For 6 crystals of space group R3 that contain oxygen, the density of states near the Fermi level, lattice parameter c and volume per atom were calculated with AM05, using SIESTA. The results are given in the table below.

```
crystal    DOS within 0.2 eV of the Fermi level (states/eV per atom)   c (Å)  volume per atom (Å³)
Ti2FeRuO6                                                      0.551  14.328                  10.2
Al2RuBiO6                                                      0.446  13.423                  10.5
Fe2RuBiO6                                                      0.531  13.984                  11.4
Ti2RuBiO6                                                      0.335  13.225                  11.4
FeRuBi2O6                                                      0.664  13.197                  12.2
Sc2RuBiO6                                                      0.459  14.563                  12.5
```

The density of states near the Fermi level ranges from 0.335 states/eV per atom for Ti2RuBiO6 to 0.664 states/eV per atom for FeRuBi2O6. The volume per atom and the density of states near the Fermi level show no clear relation in this table. Averaged over the 3 crystals that contain iron, the density of states near the Fermi level is 0.582 states/eV per atom. For the remaining crystals the mean is 0.413 states/eV per atom.